For 19 crystals of three elements, the Fermi velocities below were calculated with PBEsol in the unnamed plane-wave code. The mean atomic mass follows directly from the formula and is not a calculated value.

```
crystal           mean Fermi velocity (×10⁵ m/s)  mean atomic mass (u)
TiAl2Cu (P-6m2)                            3.971                 41.34
VRuN2 (P-6m2)                              3.290                 45.01
Mn2SeS (R-3m)                              4.453                 55.23
HfAlC2 (P-6m2)                             4.134                 57.37
Ti2CdSi (Pmmm)                             2.420                 59.06
CoNiGe2 (P4/mmm)                           3.768                 65.72
VAgSe2 (R-3m)                              1.538                 79.19
NiCuSn (I4mm)                              7.312                 80.32
ZrWSi2 (P-6m2)                             4.011                 82.81
CoPd2Rh (C2/m)                             2.899                 93.67
NiCu2Pt (I4/mmm)                           3.157                 95.22
RuWN (R3m)                                 3.496                 99.64
InCu2Au (P4/mmm)                          11.338                109.72
Cu2AgBi (F-43m)                            7.596                110.99
ErNbMo2 (P2/m)                             2.218                113.02
Hf2NbN (Cmmm)                              3.560                115.97
WMoGe (P3m1)                               3.026                117.47
NbWMo (I4mm)                               8.055                124.23
HfAlW (P-6m2)                              6.150                129.77
```

The Fermi velocity ranges from 1.538 ×10⁵ m/s for VAgSe2 to 11.338 ×10⁵ m/s for InCu2Au. Here the mean atomic mass does not follow the Fermi velocity in any clear pattern. With almost equal Fermi velocity, 3.971 ×10⁵ m/s for TiAl2Cu and 4.011 ×10⁵ m/s for ZrWSi2, the two still differ clearly in mean atomic mass, 41.34 u against 82.81 u. The mean Fermi velocity is 6.675 ×10⁵ m/s among the 5 crystals that contain copper and 3.787 ×10⁵ m/s among the rest.